Computed basal-plane product of resistivity and mean free path, density of states near the Fermi level and elastic constant C12 of crystals that contain platinum

The following table summarizes calculated basal-plane product of resistivity and mean free path, density of states near the Fermi level and elastic constant C12 for 9 crystals that contain platinum. The calculations employed PBEsol as implemented in VASP.

| crystal | basal-plane product of resistivity and mean free path (×10⁻¹⁶ Ω m²) | DOS within 0.2 eV of the Fermi level (states/eV per atom) | C12 (GPa) |
|---|---|---|---|
| NiPt2Re (P4/mmm) | 4.996 | 1.48 | 277.45 |
| NiPtRu2 (P-6m2) | 6.062 | 1.25 | 225.17 |
| NbCu2Pt (P4/mmm) | 5.690 | 1.20 | 228.71 |
| MgTiPt2 (P4/mmm) | 11.733 | 0.59 | 91.61 |
| BaGa3Pt (I4mm) | 10.773 | 0.49 | 36.25 |
| Al3CoNiPt (P4mm) | 11.761 | 0.48 | 141.21 |
| Al2PtRh (P4/mmm) | 7.589 | 0.40 | 236.58 |
| MgNbPt2 (P4/mmm) | 12.624 | 0.39 | 74.48 |
| LiPt (WC type) | 7.227 | 0.30 | 134.00 |

Of all entries, NiPt2Re shows the highest elastic constant C12, 277.45 GPa, whereas the elastic constant C12 of BaGa3Pt, 36.25 GPa, is the lowest. The data indicate an inverse tendency: where the elastic constant C12 is higher, the basal-plane product of resistivity and mean free path is mostly smaller. This tendency is not without exceptions. Although Al3CoNiPt has the higher elastic constant C12 (141.21 GPa against 36.25 GPa for BaGa3Pt), its basal-plane product of resistivity and mean free path of 11.761 ×10⁻¹⁶ Ω m² is larger than that of BaGa3Pt, 10.773 ×10⁻¹⁶ Ω m². A comparable exception arises for Al2PtRh and NiPtRu2. The higher elastic constant C12 belongs to Al2PtRh (236.58 GPa, compared with 225.17 GPa for NiPtRu2), but the basal-plane product of resistivity and mean free path of Al2PtRh, 7.589 ×10⁻¹⁶ Ω m², is larger than that of NiPtRu2, 6.062 ×10⁻¹⁶ Ω m².